# Crystals that contain barium: volume per atom and band gap

For 10 crystals that contain barium, the volume per atom and band gap were calculated with vdW-DF-cx in SIESTA 5.4.2. The values are given below. Mean atomic masses are taken from the formulas, not from the calculations.

| crystal | structure | mean atomic mass (u) | volume per atom (Å³) | band gap (eV) |
|---|---|---|---|---|
| Ba2ZrPbO6 | P4/mmm | 66.9 | 15.4 | 1.076 |
| BaCu2S2 | I4/mmm | 65.7 | 18.8 | 0.446 |
| Ba6AsPN2 | Fm-3m | 95.8 | 30.5 | 0.000 |
| BaSn3O4 | Cm | 69.7 | 17.9 | 0.770 |
| BaS | NiAs type | 84.7 | 32.6 | 2.270 |
| BaCaSn2O6 | P4mm | 51.1 | 14.0 | 0.553 |
| BaHBr | P4/nmm | 72.7 | 24.4 | 3.339 |
| BaZrO3 | Imma | 55.3 | 14.8 | 3.084 |
| Ba3SeO2 | I4/mmm | 87.2 | 27.0 | 1.902 |
| BaZrO3 | cubic perovskite | 55.3 | 14.8 | 3.086 |

Crystals with a higher mean atomic mass mostly have a larger volume per atom as well. Against the tendency, the volume per atom of Ba2ZrPbO6 is smaller than that of BaCu2S2 (15.4 Å³ against 18.8 Å³), although Ba2ZrPbO6 has the higher mean atomic mass (66.9 u against 65.7 u).